Data set: point defects in crystals that contain palladium and their defect formation energy, maximum shift of a host atom and outward shift of the neighbours

Below are 11 point defects in crystals that contain palladium. Their defect formation energy, maximum shift of a host atom and outward shift of the neighbours were computed at the SevenNet-l3i5 level with SevenNet.

| crystal | crystal structure | defect | defect formation energy (eV) | max. shift of a host atom (Å) | mean outward shift of neighbours (Å) |
|---|---|---|---|---|---|
| CaPd2 | cubic Laves | Ca vacancy, cell of 23 atoms | 0.1 | 0.5 | -0.072 |
| FeNi4Pd2Pt | P4mm | Fe-on-Ni antisite (next to 4 Ni, 4 Pd and 4 Pt), cell of 32 atoms | -0.4 | 0.1 | -0.025 |
| ScPd6Sb | P4/mmm | Sb-on-Sc antisite, cell of 32 atoms | 1.9 | 0.0 | 0.005 |
| Ti2ZnPd | P4/mmm | Zn-on-Ti antisite, +2% biaxial strain in the (001) plane, cell of 32 atoms | -0.2 | 0.2 | 0.013 |
| Li3Al2Pd3 | Pmm2 | Li-on-Al antisite (site 2 of 2), cell of 32 atoms | 0.4 | 0.2 | 0.017 |
| FePd3 | Cu3Au type | Pd-on-Fe antisite, cell of 32 atoms | 1.0 | 0.1 | 0.050 |
| LaPd2Sb2 | P4/nmm | Sb vacancy (4-fold site), cell of 29 atoms | 1.2 | 0.2 | 0.057 |
| AgPd2Sn2 | P3m1 | Sn-on-Pd antisite (next to 3 Ag, 3 Pd and 5 Sn), cell of 30 atoms | 1.9 | 0.3 | 0.092 |
| PdPtSi | Amm2 | Pd-on-Si antisite (next to 4 Pd and 5 Pt), cell of 36 atoms | 1.8 | 0.2 | 0.121 |
| PdTe | NiAs type | Te-on-Pd antisite, cell of 32 atoms | 1.0 | 0.3 | 0.205 |
| PdTe2 | CdI2 type | Te-on-Pd antisite, cell of 27 atoms | 2.0 | 0.3 | 0.256 |

Look at the column for the outward shift of the neighbours. Its largest entry, 0.256 Å, is that of the Te-on-Pd antisite in PdTe2. Its smallest entry, -0.072 Å, is that of the Ca vacancy in CaPd2. Next we compare the defect formation energy with the outward shift of the neighbours. Crystals with a higher defect formation energy mostly have a larger outward shift of the neighbours as well. An example against the trend is the Sb-on-Sc antisite in ScPd6Sb compared with the Te-on-Pd antisite in PdTe. With 1.9 eV against 1.0 eV, the Sb-on-Sc antisite in ScPd6Sb has the higher defect formation energy. Its outward shift of the neighbours, however, is smaller: 0.005 Å against 0.205 Å. The defects are neutral. Their energies are for atoms exchanged with the pure elements.